**Films that contain lithium compared by mean nearest-neighbour distance, surface energy and work function**

Here we give calculated mean nearest-neighbour distance, surface energy and work function for 13 films that contain lithium. All values come from PBEsol runs in VASP.

```
crystal,crystal structure,film,mean nearest-neighbour distance (Å),surface energy (J/m²),work function (eV)
LiB2C4(010),Amm2,3.9 Å,1.51,3.8,5.2
LiAg3(100),I4/mmm,8.0 Å,2.75,1.0,3.9
LiMnAs(100),P4/nmm,9.6 Å,2.40,0.9,3.4
LiPb(110),CsCl type,7.4 Å,3.03,0.5,3.9
LiCoO2(11-20),R-3m,5.6 Å,1.87,2.3,4.4
LiGa3(111),Cu3Au type,7.0 Å,2.82,0.6,4.0
LiPd2Ge(110),Heusler,8.5 Å,2.52,1.0,4.3
LiOsO3(11-20),R3c,10.1 Å,1.88,1.4,5.3
LiMoO2(11-20),R-3m,4.1 Å,2.01,1.9,3.0
Li2SnPb(110),Heusler,5.0 Å,2.95,0.5,3.3
Li2Pt3B(001),P4_332,10.1 Å,2.25,1.6,4.4
LiZn(110),CsCl type,10.7 Å,2.60,0.8,3.6
LiMg(110),CsCl type,14.5 Å,2.94,0.7,3.7
```

- On the whole, entries whose surface energy is higher show a smaller mean nearest-neighbour distance.
- LiAg3(100) runs against this trend: its surface energy is higher than that of LiMnAs(100) (1.0 J/m² against 0.9 J/m²), yet its mean nearest-neighbour distance, at 2.75 Å, is larger than the 2.40 Å of LiMnAs(100).
- Of all entries, LiPb(110) has the largest mean nearest-neighbour distance, at 3.03 Å, and LiB2C4(010) the smallest, at 1.51 Å.